Each row of the table is one of 10 point defects in crystals that contain silicon. The columns give the gap between filled and empty levels, maximum shift of a host atom, defect formation energy and outward shift of the neighbours from PBE+D3(BJ) calculations. CP2K 2026.2 was used for all of them.

| crystal | crystal structure | defect | gap between filled and empty levels (eV) | max. shift of a host atom (Å) | defect formation energy (eV) | mean outward shift of neighbours (Å) |
|---|---|---|---|---|---|---|
| SiGe5N8 | F-43m | Ge vacancy (4-fold site), cell of 27 atoms | 0.0 | 0.194 | 8.5 | 0.19 |
| Si3SnC4 | P-43m | Si vacancy, cell of 31 atoms | 0.1 | 0.262 | 7.3 | 0.19 |
| Li2CdSiO4 | C2/m | O vacancy (5-fold site), −2.4% biaxial strain in the (001) plane, cell of 23 atoms | 1.3 | 0.792 | 5.3 | 0.07 |
| Si2GeSnO8 | Cmmm | O vacancy (next to 1 Ge and 2 Si), cell of 23 atoms | 2.7 | 0.760 | 4.1 | -0.16 |
| SiGeO4 | C222_1 | O vacancy (site 2 of 2), cell of 23 atoms | 4.4 | 0.440 | 3.8 | -0.27 |
| SiGe3O8 | C2 | O vacancy (site 4 of 4), cell of 23 atoms | 3.8 | 0.427 | 3.8 | -0.28 |
| Ge2SiN4 | I-42d | N vacancy, cell of 27 atoms | 0.0 | 0.211 | 3.3 | -0.08 |
| SiO2 | Pbcn | O vacancy, cell of 23 atoms | 3.1 | 0.089 | 2.5 | -0.05 |
| SiC | Cmmm | C-on-Si antisite, cell of 28 atoms | 0.0 | 0.291 | 2.0 | -0.28 |
| Si5SnC6 | P3m1 | Si-on-Sn antisite, cell of 48 atoms | 1.3 | 0.242 | -3.8 | -0.20 |

The defect formation energy and the outward shift of the neighbours tend to go together. A higher defect formation energy mostly comes with a larger outward shift of the neighbours. The O vacancy in SiGeO4 and the O vacancy in SiO2 do not fit the tendency. The O vacancy in SiGeO4 has a higher defect formation energy (3.8 eV, against 2.5 eV for the O vacancy in SiO2). Its outward shift of the neighbours is smaller all the same (-0.27 Å, against -0.05 Å). The defects are neutral. Their energies are for atoms exchanged with the pure elements.